**Crystals of three elements: maximum atomic spin moments**

For 11 crystals of three elements, the table gives the maximum atomic spin moments as calculated with optB88-vdW in VASP. We relax the crystal structures with PBE before these calculations. The formula gives the mean atomic mass, so no calculation enters it.

```
crystal   structure  max. spin moment of an atom (μB)  mean atomic mass (u)
TiMnO3          R3c                             4.347                    30
Cr3WO8           Pm                             2.564                    39
ZnCr2S4      spinel                             2.870                    43
CsNiCl3    P6_3/mmc                             1.413                    60
CsCoCl3    P6_3/mmc                             2.464                    60
NbFe6Ge6     P6/mmm                             1.835                    66
MnFeSe2       P-3m1                             3.791                    67
CoCu6Ag      P4/mmm                             1.228                    69
HfFe6Ge6     P6/mmm                             1.796                    73
CsTiBr3    P6_3/mmc                             1.205                    84
NiCuIr         Fmm2                             0.434                   105
```

Most crystals that have a larger maximum atomic spin moment show a lower mean atomic mass. The tendency does not hold for MnFeSe2 and CsNiCl3. With 3.791 μB against 1.413 μB, MnFeSe2 has the larger maximum atomic spin moment, yet its mean atomic mass (67 u) is higher than that of CsNiCl3 (60 u).